## Transverse speed of sound, mean nearest-neighbour distance and formation energy of crystals of three elements

Listed: 6 crystals of three elements, with their transverse speed of sound, mean nearest-neighbour distance and formation energy from revPBE+D3(BJ) calculations in SIESTA 5.4.2.

```json
[
  {"crystal": "ZnSiN2 (R3m)", "transverse speed of sound (km/s)": 4.38, "mean nearest-neighbour distance (Å)": 1.778, "formation energy (eV/atom)": -0.6578},
  {"crystal": "Cd3Se2S (I-4m2)", "transverse speed of sound (km/s)": 1.50, "mean nearest-neighbour distance (Å)": 2.602, "formation energy (eV/atom)": -0.5638},
  {"crystal": "Zn3Se2S (I-4m2)", "transverse speed of sound (km/s)": 2.30, "mean nearest-neighbour distance (Å)": 2.410, "formation energy (eV/atom)": -0.6034},
  {"crystal": "In4SbP3 (P-43m)", "transverse speed of sound (km/s)": 2.28, "mean nearest-neighbour distance (Å)": 2.603, "formation energy (eV/atom)": -0.0547},
  {"crystal": "Mg3Se2S (I-4m2)", "transverse speed of sound (km/s)": 2.16, "mean nearest-neighbour distance (Å)": 2.512, "formation energy (eV/atom)": -1.3207},
  {"crystal": "Rb2ICl (P4/mmm)", "transverse speed of sound (km/s)": 1.53, "mean nearest-neighbour distance (Å)": 3.575, "formation energy (eV/atom)": -2.1461}
]
```

Of all entries, ZnSiN2 has the highest transverse speed of sound and Cd3Se2S the lowest: 4.38 km/s and 1.50 km/s. In most cases, the crystal with the higher transverse speed of sound has the smaller mean nearest-neighbour distance. In4SbP3 and Cd3Se2S go against this. In4SbP3 has the higher transverse speed of sound (2.28 km/s against 1.50 km/s), yet its mean nearest-neighbour distance is larger: 2.603 Å against 2.602 Å.